Below are formation energy, density and band gap of 7 crystals of space group Fm-3m. They come from revPBE calculations run in GPAW.

\begin{tabular}{lrrr}
\hline
crystal & formation energy (eV/atom) & density (g/cm³) & band gap (eV) \\
\hline
TaW3 & -0.0821 & 18.213 & 0.000 \\
AgW3 & 0.6895 & 16.480 & 0.000 \\
TaNi3 & -0.1795 & 11.598 & 0.000 \\
TaNb3 & -0.0013 & 10.399 & 0.000 \\
LaPb2PO6 & -1.6978 & 8.086 & 2.118 \\
Ba2LaPO6 & -2.4748 & 6.170 & 4.280 \\
SrCaSn2O6 & -1.9521 & 5.533 & 1.111 \\
\hline
\end{tabular}

On the whole, the formation energy drops as the band gap rises. The tendency does not hold for LaPb2PO6 and SrCaSn2O6. LaPb2PO6 has a larger band gap (2.118 eV vs. 1.111 eV). Its formation energy is nonetheless higher (-1.6978 eV/atom vs. -1.9521 eV/atom). For the 3 crystals that contain oxygen, the mean formation energy is -2.0416 eV/atom. For the rest it is 0.1066 eV/atom.